## Crystals that contain yttrium and their band gaps

Calculations with WC in FLEUR gave the band gaps of 10 crystals that contain yttrium. The table shows the results. All structures were first relaxed with PBEsol. The calculations here used those structures. The mean atomic mass comes from the chemical formula, not from the calculations. Band gaps calculated with WC are usually smaller than measured ones.

```
crystal           mean atomic mass (u)  band gap (eV)
LuYO3 (R3c)                       62.4           4.23
YScO3 (P3m1)                      36.4           3.64
Ba2YTaO6 (Fm-3m)                  64.1           3.45
Ba2YNbO6 (Fm-3m)                  55.2           3.06
CaY2Se4 (spinel)                  76.3           2.04
Y6ScInN8 (C2/m)                   50.3           0.46
LuYHg6 (R-3m)                    183.4           0.00
YRh5 (P6/mmm)                    100.6           0.00
YCd (CsCl type)                  100.7           0.00
Y4Te2Se (R-3m)                    98.5           0.00
```

Crystals with a higher mean atomic mass mostly have a smaller band gap. An exception is Ba2YTaO6. Its mean atomic mass of 64.1 u is higher than the 50.3 u of Y6ScInN8. Its band gap of 3.45 eV is larger than the 0.46 eV of Y6ScInN8. A mean band gap of 3.60 eV holds for the 4 crystals that contain oxygen. The other crystals have a mean band gap of 0.42 eV.